The density and volume per atom of 20 crystals that contain cadmium have been calculated with PBE, using the unnamed plane-wave code. The results are collected in the following table.

| crystal | structure | density (g/cm³) | volume per atom (Å³) |
|---|---|---|---|
| ZnCd2S3 | P6_3mc | 4.45 | 24.03 |
| Cd4Se | P-4m2 | 6.22 | 28.20 |
| CdP | Cmcm | 5.63 | 21.13 |
| BeCdS4 | I222 | 3.48 | 19.87 |
| NaCdF4 | P4/mmm | 3.03 | 19.31 |
| Cd2Hg3Se5 | I-4m2 | 6.70 | 30.29 |
| SrCdCl4 | P4/mmm | 3.58 | 26.42 |
| Cd2TeSe5 | C2/m | 6.27 | 24.73 |
| MgCd5Se6 | P-3m1 | 6.33 | 23.18 |
| Be2CdO3 | P-3m1 | 4.82 | 10.26 |
| Nb3Cd | P6_3/mmc | 8.67 | 18.73 |
| CdGa2Se4 | I-4 | 4.99 | 27.00 |
| Be4Cd4Te5O3 | P1 | 4.33 | 28.10 |
| ZnCd2Te3 | I-4m2 | 5.49 | 33.92 |
| CdSiP2 | I-42d | 3.88 | 21.67 |
| MgCd3Se4 | R-3m | 6.46 | 21.78 |
| Cd2CuB2 | P6/mmm | 5.71 | 18.03 |
| Cd2Te3 | P-3m1 | 6.78 | 29.76 |
| Cd2S | Cmcm | 6.28 | 22.64 |
| InCd2 | I4/mmm | 7.52 | 25.01 |

The smallest volume per atom was calculated for Be2CdO3 and the largest for ZnCd2Te3, with values of 10.26 Å³ and 33.92 Å³ respectively. The values show no evident connection between the density and the volume per atom. For each crystal, the density is calculated by dividing the mean atomic mass, in u, by the volume per atom, in Å³, and multiplying by 1.6605 to obtain g/cm³.